Calculations with r2SCAN, performed in GPAW 26.7.0, yield the minimum direct gaps of the 9 crystals of space group Immm listed below. Mean atomic masses are included for reference. They are fixed by the formula and are not calculated quantities.

| crystal | minimum direct gap (eV) | mean atomic mass (u) |
|---|---|---|
| Pb3TeSe2 | 0.632 | 151.19 |
| Sn3PbO8 | 0.884 | 57.61 |
| HgPb2S3 | 1.290 | 118.53 |
| ZnPb2S3 | 1.447 | 95.99 |
| CdPb2S3 | 1.533 | 103.83 |
| CsO | 2.204 | 74.45 |
| Hf2SnO6 | 2.636 | 63.52 |
| ZrSi3O8 | 3.804 | 25.29 |
| LiC | 3.990 | 9.48 |

The mean atomic mass and the minimum direct gap tend to move in opposite directions across the table. A counterexample is provided by CdPb2S3 and Sn3PbO8. The mean atomic mass is 103.83 u for CdPb2S3 and 57.61 u for Sn3PbO8, so that of CdPb2S3 is higher. The minimum direct gap is 1.533 eV for CdPb2S3 and 0.884 eV for Sn3PbO8, so that of CdPb2S3 is larger. For ZnPb2S3 1.447 eV, CdPb2S3 1.533 eV, HgPb2S3 1.290 eV, in which one element moves down its group, the minimum direct gap shows no uniform trend.